The following table presents calculated values of the density and mean nearest-neighbour distance for 9 crystals that contain cadmium. The calculations were performed in UPET 0.3.1 with PET-OMat-S. It should be kept in mind that the mean atomic mass follows from the formula and is therefore not an outcome of the calculations.

| crystal | structure | mean atomic mass (u) | density (g/cm³) | mean nearest-neighbour distance (Å) |
|---|---|---|---|---|
| MgCdHg3Te5 | Imm2 | 137.65 | 6.29 | 2.8611 |
| ZnCdSiGeO6 | R3 | 37.45 | 5.82 | 1.8822 |
| Mg2ZnCdO4 | R3m | 36.30 | 5.60 | 2.1771 |
| Cd4Se3S | R3m | 89.83 | 5.16 | 2.6416 |
| Zn2Cd2TeS3 | Pmm2 | 72.42 | 4.76 | 2.4782 |
| CdCuS2 | R3m | 60.02 | 4.63 | 2.3572 |
| Zn4CdSeS4 | R3m | 58.11 | 4.40 | 2.3959 |
| MgCdSe2 | Amm2 | 73.66 | 4.31 | 2.6245 |
| Mg2CdH6 | Fm-3m | 18.56 | 3.23 | 2.0666 |

The mean nearest-neighbour distance and the mean atomic mass tend to increase together: crystals with a larger mean nearest-neighbour distance mostly show a higher mean atomic mass. Mg2ZnCdO4 departs from this tendency: its mean nearest-neighbour distance is larger than that of ZnCdSiGeO6 (2.1771 Å against 1.8822 Å), yet its mean atomic mass is lower (36.30 u against 37.45 u).

These results do not indicate whether all of the crystals can be made. Some of them remain purely theoretical.